Crystals of four elements, density, mean nearest-neighbour distance and minimum direct gap

This entry collects density, mean nearest-neighbour distance and minimum direct gap of 15 crystals of four elements. We calculated everything with r2SCAN, using the unnamed code. The mean atomic mass doesn't depend on the calculations at all. It follows from the formula. One caveat: calculations of this type can't tell whether all of these crystals can be made, and some are only on paper.

| crystal | structure | density (g/cm³) | mean atomic mass (u) | mean nearest-neighbour distance (Å) | minimum direct gap (eV) |
|---|---|---|---|---|---|
| Ca3MgC4N8 | R-3m | 2.343 | 19.04 | 1.51 | 4.320 |
| Ba2ScTaO6 | Fm-3m | 7.091 | 59.66 | 2.19 | 3.628 |
| Sr2NbAlO6 | Fm-3m | 5.501 | 39.11 | 2.09 | 3.496 |
| CdHClO | P6_3mc | 4.527 | 41.22 | 1.73 | 3.117 |
| BaSrTi2O6 | P4/mmm | 5.610 | 41.67 | 2.13 | 2.278 |
| Al2Ga3InN6 | Cm | 5.468 | 38.50 | 1.93 | 2.258 |
| Zn3Cd2SeS4 | R3m | 4.646 | 62.82 | 2.39 | 1.692 |
| Li2CdSiTe4 | I-42m | 4.512 | 83.10 | 2.62 | 1.655 |
| YInCdO4 | R3m | 5.964 | 54.30 | 2.19 | 1.456 |
| Tl2CuAuO2 | C2/m | 8.864 | 116.88 | 2.09 | 1.385 |
| ZnGePbSe4 | I-4 | 5.264 | 94.44 | 2.48 | 1.315 |
| ZnHgPbTe3 | Imm2 | 6.472 | 142.66 | 2.81 | 1.141 |
| Cd5TeSe2S2 | I-4m2 | 5.301 | 91.17 | 2.63 | 0.931 |
| Al5Ga3Sb4As4 | Cm | 4.419 | 70.68 | 2.53 | 0.401 |
| Li4CuAuSb2 | R3m | 6.647 | 66.47 | 2.74 | 0.239 |

Roughly speaking, mean nearest-neighbour distance runs against minimum direct gap: a larger minimum direct gap mostly goes with a smaller mean nearest-neighbour distance. Not every pair follows it. For Ba2ScTaO6 the minimum direct gap is 3.628 eV and for Al2Ga3InN6 it is 2.258 eV, but the mean nearest-neighbour distance of Ba2ScTaO6 (2.19 Å) is larger than that of Al2Ga3InN6 (1.93 Å). Zn3Cd2SeS4 and Tl2CuAuO2 are another exception: Zn3Cd2SeS4 has the larger minimum direct gap (1.692 eV against 1.385 eV), yet its mean nearest-neighbour distance is larger than that of Tl2CuAuO2 (2.39 Å against 2.09 Å). ZnHgPbTe3 comes out with the largest mean nearest-neighbour distance, 2.81 Å. The smallest mean nearest-neighbour distance belongs to Ca3MgC4N8, at 1.51 Å.